Calculated values: maximum gap near the Fermi level and maximum atomic spin moment of point defects in crystals that contain calcium

For 6 point defects in crystals that contain calcium, the table gives the maximum gap near the Fermi level and maximum atomic spin moment as calculated with rSCAN in VASP 6.6.1. Before the calculations, each structure was relaxed with r2SCAN.

```
crystal,crystal structure,defect,max. gap near the Fermi level (eV),max. spin moment of an atom (μB)
CaLi2SiO4,I-42m,"Ca vacancy, cell of 31 atoms",6.088,0.3
CaH2,Pnma,"F interstitial, cell of 25 atoms",1.920,0.1
Na3CaYSe4,P-43m,"Ca-on-Y antisite, cell of 36 atoms",3.012,0.1
CaCl2,Pnnm,"Te-doped, cell of 24 atoms",3.001,0.5
Ca4As2O,I4/mmm,10% Sn,0.788,0.4
CaLiN,Pnma,"Ca-on-Li antisite, cell of 24 atoms",1.649,0.1
```

The maximum gap near the Fermi level and the maximum atomic spin moment show no clear relation in this table.